Calculations with MACE-MPA-0 in MACE were carried out for 12 crystals that contain carbon, and the resulting shear modulus, elastic constant C12 and Debye temperature are tabulated below.

| crystal | structure | shear modulus (GPa) | C12 (GPa) | elastic Debye temperature (K) |
|---|---|---|---|---|
| Li2CS3 | P6_3/mcm | 22 | 39.4 | 421.1 |
| NbVCS | R3m | 67 | 61.1 | 470.0 |
| Ti3SnC | Pm-3m | 70 | 85.4 | 456.1 |
| Ru4Si3C | R3 | 74 | 116.2 | 429.3 |
| Fe6Ge2C | P-62m | 69 | 132.8 | 432.0 |
| MgNbC2 | P4/mmm | 103 | 159.4 | 659.0 |
| TiVCN | P3m1 | 146 | 159.5 | 805.5 |
| Hf5CN4 | I4/m | 163 | 175.1 | 505.0 |
| Ta8C5 | R-3m | 105 | 188.5 | 378.0 |
| TaNb2WC4 | P4/mmm | 177 | 209.6 | 591.8 |
| Nb2MoCN2 | P-6m2 | 106 | 244.2 | 543.1 |
| WC | WC type | 256 | 306.1 | 613.2 |

The highest elastic constant C12 in the table is found for WC (306.1 GPa), the lowest for Li2CS3 (39.4 GPa). A tendency is seen for the elastic constant C12 to be higher in crystals whose shear modulus is higher. An exception is TiVCN: its shear modulus is higher than that of Ta8C5 (146 GPa against 105 GPa), yet its elastic constant C12 is lower (159.5 GPa against 188.5 GPa).